Calculated values (PBE, VASP 6.6.1) of the maximum gap near the Fermi level and defect formation energy are tabulated for 10 oxygen interstitials in crystals that contain oxygen.

| crystal | crystal structure | defect | max. gap near the Fermi level (eV) | defect formation energy (eV) |
|---|---|---|---|---|
| InAu7O4 | C2/m | O interstitial, cell of 37 atoms | 0.35 | -1.109 |
| Ti3Se2O4 | C2 | O interstitial, cell of 28 atoms | 1.07 | -2.796 |
| ZnGa2O4 | spinel | O interstitial, cell of 29 atoms | 1.33 | 2.445 |
| Ga2O3 | R-3c | O interstitial, cell of 41 atoms | 1.77 | 5.948 |
| TiGeO4 | P-42_1m | O interstitial, cell of 25 atoms | 1.96 | 1.983 |
| TiO2 | Pnma | O interstitial, cell of 25 atoms | 2.31 | 5.581 |
| TaAlN2O | Cc | O interstitial, cell of 41 atoms | 2.88 | -0.237 |
| Li2TaNbO6 | R3 | O interstitial, cell of 41 atoms | 2.92 | 1.756 |
| La3YO6 | P3m1 | O interstitial, cell of 31 atoms | 3.72 | 0.449 |
| HfGeO4 | I4_1/a | O interstitial, cell of 25 atoms | 3.97 | 2.375 |

The maximum gap near the Fermi level is of no clear help in judging the defect formation energy for these crystals. Maximum gap near the Fermi level: maximum for the O interstitial in HfGeO4 (3.97 eV), minimum for the O interstitial in InAu7O4 (0.35 eV). Only neutral defects were considered, and atoms were taken as exchanged with the pure elements.